# Films that contain titanium: minimum direct gap, electron affinity and ionisation energy

This table holds minimum direct gap, electron affinity and ionisation energy for 11 films that contain titanium, all calculated in VASP at the HSEsol level. Before this step, each structure was relaxed with PBEsol.

| crystal | crystal structure | film | minimum direct gap (eV) | electron affinity (eV) | ionisation energy (eV) |
|---|---|---|---|---|---|
| TiSiC2(11-20) | P3m1 | 8.1 Å | 1.890 | 2.996 | 4.791 |
| Sr2TiO4(001) | I4/mmm | 12.5 Å | 3.603 | 1.618 | 5.132 |
| TiSiN2O(010) | Cc | 5.8 Å | 3.214 | 2.888 | 6.101 |
| HfTiSe4(010) | Pc | 19.4 Å | 1.112 | 5.326 | 6.166 |
| MgHfTiO5(001) | C2/m | 10.1 Å | 3.559 | 3.474 | 6.804 |
| TiO2(100) | – | 12 Å, O at the surface | 3.498 | 3.912 | 7.064 |
| TiGeO4(100) | Pmn2_1 | 7.3 Å | 3.329 | 3.984 | 7.313 |
| ZrTiO4(100) | I-4m2 | 3.9 Å | 5.569 | 3.046 | 8.322 |
| HfTiO4(110) | I4_1md | 7.1 Å | 4.237 | 4.590 | 8.768 |
| TiSiO4(100) | Cmmm | 12.5 Å | 2.738 | 6.039 | 8.777 |
| TiGe2O6(001) | C2 | 17.3 Å | 5.514 | 4.231 | 9.636 |

Electron affinity ranges from 1.618 eV for Sr2TiO4(001) to 6.039 eV for TiSiO4(100). The table shows a tendency for ionisation energy to follow electron affinity. Crystals with a larger electron affinity mostly have a higher ionisation energy. An exception: HfTiSe4(010) has a larger electron affinity than ZrTiO4(100) (5.326 eV, 3.046 eV), while its ionisation energy of 6.166 eV is lower than the 8.322 eV of ZrTiO4(100).